### Crystals of two elements: band gap, effective hole mass and effective electron mass

Calculations with LDA in Elk 10.4.9 gave the band gap, effective hole mass and effective electron mass of 8 crystals of two elements, which are collected in this table. The crystal structures had been relaxed with r2SCAN before these calculations.

\begin{tabular}{lrrrr}
\hline
crystal & structure & band gap (eV) & hole mass (mₑ) & electron mass (mₑ) \\
\hline
CdTe & zinc blende & 0.4 & 0.10 & 0.036 \\
SrSe & rock salt & 2.1 & 0.40 & 0.384 \\
MgSe & rock salt & 1.6 & 0.33 & 0.283 \\
CsF & rock salt & 5.1 & 1.89 & 0.400 \\
CdS & zinc blende & 0.8 & 0.23 & 0.094 \\
CaS & rock salt & 2.2 & 0.47 & 0.411 \\
CsAu & CsCl type & 0.9 & 0.19 & 0.239 \\
CaSe & rock salt & 1.9 & 0.38 & 0.388 \\
\hline
\end{tabular}

No crystal in the table had an effective hole mass above that of CsF, which was 1.89 mₑ, or below that of CdTe, which was 0.10 mₑ. Where the band gap was larger, the effective hole mass was usually larger too. CsAu and CdS went against this. With a band gap of 0.9 eV, CsAu exceeded CdS, at 0.8 eV, yet the effective hole mass of CsAu was 0.19 mₑ and thus smaller than the 0.23 mₑ of CdS. The 5 crystals that have the rock-salt structure had a mean effective hole mass of 0.69 mₑ, the others one of 0.17 mₑ.